For 11 crystals that contain boron we computed the formation energies with rev-vdW-DF2 in Quantum ESPRESSO, and the results are collected in the table. The mean atomic mass is not a calculated property here. It is taken straight from the composition given by the formula.

| crystal | structure | mean atomic mass (u) | formation energy (eV/atom) |
|---|---|---|---|
| B3SbN2 | P31m | 30 | −0.2638 |
| InB5PN5 | P3m1 | 22 | −0.1689 |
| BN | P6_3/mmc | 12 | −1.3563 |
| AlB3As4 | Imm2 | 45 | 0.2182 |
| ScGa2B3P6 | P3m1 | 34 | −0.0459 |
| GaB7N8 | Imm2 | 16 | −0.9366 |
| AlBP2 | Cmm2 | 25 | 0.1394 |
| ScB3N4 | C2/m | 17 | −1.1216 |
| GaB5SbN5 | P3m1 | 26 | −0.1322 |
| GaBAsP | R3m | 47 | −0.1076 |
| InBN2 | P-62m | 38 | −0.1364 |

- If you compare two crystals from the table, the one with the higher mean atomic mass usually also has the higher formation energy.
- Compare InBN2 with AlBP2. Although InBN2 has a higher mean atomic mass (38 u versus 25 u), its formation energy is lower (−0.1364 eV/atom versus 0.1394 eV/atom).
- The highest formation energy belongs to AlB3As4 (0.2182 eV/atom), the lowest formation energy to BN (−1.3563 eV/atom).
- The mean formation energy is −0.5880 eV/atom among the 7 crystals that contain nitrogen and 0.0510 eV/atom among the rest.